Computed density, mean nearest-neighbour distance, density of states near the Fermi level and Fermi velocity in crystals with the bcc structure

For 11 crystals with the bcc structure I calculated the density, mean nearest-neighbour distance, density of states near the Fermi level and Fermi velocity with AM05, using VASP. The results are in the table.

| crystal | density (g/cm³) | mean nearest-neighbour distance (Å) | DOS within 0.2 eV of the Fermi level (states/eV per atom) | mean Fermi velocity (×10⁵ m/s) |
|---|---|---|---|---|
| Ta | 17.046 | 2.8396 | 1.294 | 6.153 |
| Ru | 12.291 | 2.6080 | 1.853 | 3.844 |
| Pd | 12.120 | 2.6656 | 1.234 | 4.949 |
| Ag | 10.681 | 2.7929 | 0.279 | 13.745 |
| Mo | 10.419 | 2.7083 | 0.617 | 8.077 |
| Co | 9.306 | 2.3905 | 1.565 | 2.996 |
| Nb | 8.738 | 2.8412 | 1.484 | 5.702 |
| Ba | 3.749 | 4.2909 | 1.247 | 3.829 |
| Sr | 2.768 | 4.0873 | 1.210 | 2.774 |
| Rb | 1.557 | 4.9107 | 0.900 | 7.356 |
| Li | 0.563 | 2.9848 | 0.484 | 8.330 |

- Of all the crystals in the table, Rb came out with the largest mean nearest-neighbour distance, 4.9107 Å, while Co came out with the smallest mean nearest-neighbour distance, 2.3905 Å.
- Crystals with a larger mean nearest-neighbour distance mostly had a lower density.
- Ta and Co did not fit this. The mean nearest-neighbour distance of Ta was larger (2.8396 Å against 2.3905 Å), but its density was higher, 17.046 g/cm³ against 9.306 g/cm³.
- With almost equal mean nearest-neighbour distance, 2.8396 Å for Ta and 2.8412 Å for Nb, the two still differed clearly in density, 17.046 g/cm³ against 8.738 g/cm³.